Table of change in volume per atom and distance to the site's neighbours for point defects in crystals that contain nitrogen

The table below lists the change in volume per atom and distance to the site's neighbours of 14 point defects in crystals that contain nitrogen, calculated with SevenNet-l3i5 in SevenNet 0.13.0.

<table>
<tr><th>crystal</th><th>crystal structure</th><th>defect</th><th>change in volume (%)</th><th>mean distance to neighbours (Å)</th></tr>
<tr><td>InN</td><td>wurtzite</td><td>Si-doped, −1.5% biaxial strain in the (0001) plane, cell of 36 atoms</td><td>2.200</td><td>2.4244</td></tr>
<tr><td>TaNO</td><td>P2_1/c</td><td>Cl-doped, cell of 24 atoms</td><td>2.664</td><td>2.4227</td></tr>
<tr><td>In2AsN</td><td>P3m1</td><td>O-doped, cell of 36 atoms</td><td>1.130</td><td>2.4188</td></tr>
<tr><td>Zr2HfTi2N5</td><td>R3m</td><td>6.67% S</td><td>2.789</td><td>2.4153</td></tr>
<tr><td>ZrN</td><td>rock salt</td><td>F-doped, cell of 32 atoms</td><td>0.503</td><td>2.4001</td></tr>
<tr><td>Y2GaInN4</td><td>P-42m</td><td>Cd-doped, cell of 32 atoms</td><td>0.299</td><td>2.3460</td></tr>
<tr><td>Hf6CN3</td><td>Pm</td><td>8.33% Zr</td><td>0.342</td><td>2.3163</td></tr>
<tr><td>YSc2N3</td><td>Fmmm</td><td>25% Zr, −2.25% biaxial strain in the (110) plane</td><td>0.596</td><td>2.2851</td></tr>
<tr><td>Zr3HfN4</td><td>C2/m</td><td>C-doped, cell of 32 atoms</td><td>0.510</td><td>2.2813</td></tr>
<tr><td>HfGe5N8</td><td>Pm</td><td>S-doped, cell of 28 atoms</td><td>3.566</td><td>2.2534</td></tr>
<tr><td>Sc3Ga2N5</td><td>C2/m</td><td>C-doped, cell of 30 atoms</td><td>0.569</td><td>2.2074</td></tr>
<tr><td>MnN</td><td>zinc blende</td><td>Ti-doped, cell of 32 atoms</td><td>1.481</td><td>1.9700</td></tr>
<tr><td>BeSiN2</td><td>I-42d</td><td>C-doped, cell of 32 atoms</td><td>0.771</td><td>1.7799</td></tr>
<tr><td>BN</td><td>wurtzite</td><td>C-doped, cell of 36 atoms</td><td>1.073</td><td>1.5789</td></tr>
</table>

In this table, the distance to the site's neighbours and the change in volume per atom show no clear relation. A close distance to the site's neighbours does not mean a close change in volume per atom. For YSc2N3 with 25% Zr, the distance to the site's neighbours is 2.2851 Å and the change in volume per atom 0.596 %, for S-doped HfGe5N8 the distance to the site's neighbours is 2.2534 Å and the change in volume per atom 3.566 %.